**Calculated densities of crystals of space group I4mm that contain silicon**

Below are calculated values of the densities for 7 crystals of space group I4mm that contain silicon. The method is r2SCAN+SOC, and the program is the unnamed code. The mean atomic mass is not a result of the calculations. It follows from the formula.

\begin{tabular}{lrr}
\hline
crystal & mean atomic mass (u) & density (g/cm³) \\
\hline
WSiGe & 94.9 & 11.07 \\
TaSiGe & 93.9 & 10.19 \\
LaIrSi3 & 83.1 & 7.61 \\
Ta2V2Si4As3P & 69.3 & 7.71 \\
MoSiGe & 65.6 & 7.67 \\
Nb2V2Si4As3P & 54.6 & 6.05 \\
Ti2V2Si4As3P & 47.1 & 5.32 \\
\hline
\end{tabular}

Crystals with a higher density mostly have a higher mean atomic mass as well. There are exceptions. Compare Ta2V2Si4As3P with LaIrSi3. The density is higher for Ta2V2Si4As3P (7.71 g/cm³) than for LaIrSi3 (7.61 g/cm³). Still, the mean atomic mass of Ta2V2Si4As3P is lower, at 69.3 u against 83.1 u.

If only the 3 crystals that contain germanium are counted, the mean density is 9.64 g/cm³. The other crystals give a mean of 6.67 g/cm³. The density ranges from 5.32 g/cm³ for Ti2V2Si4As3P to 11.07 g/cm³ for WSiGe.